## Volume per atom and density for a set of crystals that contain lanthanum

We report the volume per atom and density of 10 crystals that contain lanthanum, calculated at the PBE level with the unnamed code. The formula alone determines the mean atomic mass listed in the table. In general, PBE gives volumes slightly above measured values and densities slightly below them.

| crystal | mean atomic mass (u) | volume per atom (Å³) | density (g/cm³) |
|---|---|---|---|
| LaTe4 (R3m) | 130 | 51.3 | 4.21 |
| LaAl3N2 (R-3m) | 41 | 15.4 | 4.46 |
| La3N (Im-3m) | 108 | 24.7 | 7.25 |
| La2SnO4 (I4mm) | 66 | 17.4 | 6.26 |
| LaScAs2 (R-3m) | 83 | 24.9 | 5.55 |
| La3N (P6/mmm) | 108 | 27.6 | 6.49 |
| La2S (P4/mmm) | 103 | 40.1 | 4.28 |
| LaHfO (Immm) | 111 | 25.4 | 7.27 |
| La2AsN (P4/mmm) | 92 | 24.7 | 6.15 |
| LaAl3Ag (Cmcm) | 66 | 21.2 | 5.14 |

The data show a tendency for mean atomic mass to be higher where volume per atom is larger. This does not hold for La2S and LaHfO: La2S has the larger volume per atom (40.1 Å³ against 25.4 Å³), but its mean atomic mass is lower (103 u against 111 u). The largest volume per atom in the table belongs to LaTe4 (51.3 Å³), the smallest to LaAl3N2 (15.4 Å³).